What follows is a table of 8 mercury-doped crystals. The substitution energy and density of states near the Fermi level in it were calculated at the r2SCAN level with VASP 6.6.1.

| crystal | crystal structure | defect | substitution energy (eV) | DOS within 0.4 eV of the Fermi level (states/eV per atom) |
|---|---|---|---|---|
| Li2GaIr | F-43m | Hg-doped, cell of 32 atoms | 1.599 | 0.27 |
| BaMg2Tl | Heusler | Hg-doped, cell of 32 atoms | -0.143 | 0.37 |
| AlCu | C2/m | Hg-doped, cell of 30 atoms | 0.931 | 0.19 |
| La2MgZn3Al4 | P-4m2 | Hg-doped, cell of 30 atoms | 0.327 | 0.33 |
| Ga2Au | antifluorite | Hg-doped, cell of 24 atoms | 0.751 | 0.29 |
| GaCu6Sn | P-6m2 | Hg-doped, cell of 48 atoms | 0.705 | 0.27 |
| Al3Ni2 | P-3m1 | Hg-doped, cell of 30 atoms | 1.809 | 0.29 |
| NbAlRu2 | Heusler | Hg-doped, cell of 32 atoms | 3.262 | 0.24 |

In this set, Hg-doped BaMg2Tl has the highest density of states near the Fermi level, 0.37 states/eV per atom, and Hg-doped AlCu the lowest, 0.19 states/eV per atom. Looking down the columns, crystals with a higher density of states near the Fermi level usually show a lower substitution energy. For Hg-doped Al3Ni2 and Hg-doped AlCu, the density of states near the Fermi level is 0.29 states/eV per atom and 0.19 states/eV per atom, and the substitution energy is 1.809 eV and 0.931 eV. Here the crystal with the higher density of states near the Fermi level has the higher substitution energy, against the tendency.